The density, volume per atom and formation energy of crystals of space group I4/mcm from calculation

For 10 crystals of space group I4/mcm, the table gives the density, volume per atom and formation energy as calculated with PBEsol in SIESTA. Unlike the other columns, the mean atomic mass follows directly from the formula.

| crystal | mean atomic mass (u) | density (g/cm³) | volume per atom (Å³) | formation energy (eV/atom) |
|---|---|---|---|---|
| Ba4NaSb3O | 105.95 | 5.170 | 34.0 | -1.449 |
| GaAuTe2 | 130.47 | 9.336 | 23.2 | 0.121 |
| InRuSn4 | 115.12 | 8.277 | 23.1 | -0.060 |
| MgRuSn4 | 100.04 | 7.669 | 21.7 | -0.238 |
| NaGaS2 | 39.21 | 3.331 | 19.5 | -1.074 |
| In2Cu | 97.73 | 8.357 | 19.4 | 0.018 |
| RbAgF3 | 50.07 | 5.028 | 16.5 | -1.960 |
| BaPbO3 | 78.51 | 8.214 | 15.9 | -1.903 |
| SrMnO3 | 38.11 | 5.899 | 10.7 | -2.591 |
| ScAlO3 | 23.99 | 4.253 | 9.4 | -3.280 |

Where the density is higher, the formation energy is mostly higher as well. One exception is SrMnO3, whose density (5.899 g/cm³) is higher than that of NaGaS2 (3.331 g/cm³) while its formation energy (-2.591 eV/atom) is lower than that of NaGaS2 (-1.074 eV/atom).